## Band gap, ionisation energy and electron affinity calculated for single layers

Using the unnamed code, the band gap, ionisation energy and electron affinity were calculated at the r2SCAN+rVV10 level for 10 single layers, and the values are summarised in the following table.

\begin{tabular}{lrrr}
\hline
crystal & band gap (eV) & ionisation energy (eV) & electron affinity (eV) \\
\hline
MnCl3 & 0.715 & 7.109 & 6.4 \\
ZrSnS4 & 0.648 & 6.927 & 6.3 \\
HfS2 & 1.628 & 6.710 & 5.1 \\
BN & 5.182 & 6.040 & 0.9 \\
MoSe2 & 1.571 & 5.583 & 4.0 \\
BP & 1.076 & 5.266 & 4.2 \\
BAs & 0.977 & 5.103 & 4.1 \\
MgH2O2 & 4.054 & 4.798 & 0.7 \\
BSb & 0.444 & 4.672 & 4.2 \\
ZnPb2O3 & 2.345 & 4.378 & 2.0 \\
\hline
\end{tabular}

Crystals with a larger band gap generally have a smaller electron affinity. The comparison of HfS2 with BAs runs counter to this trend. Although HfS2 has the larger band gap of the two (1.628 eV against 0.977 eV), its electron affinity is larger (5.1 eV against 4.1 eV). Values of the electron affinity range from 0.7 eV for MgH2O2 to 6.4 eV for MnCl3.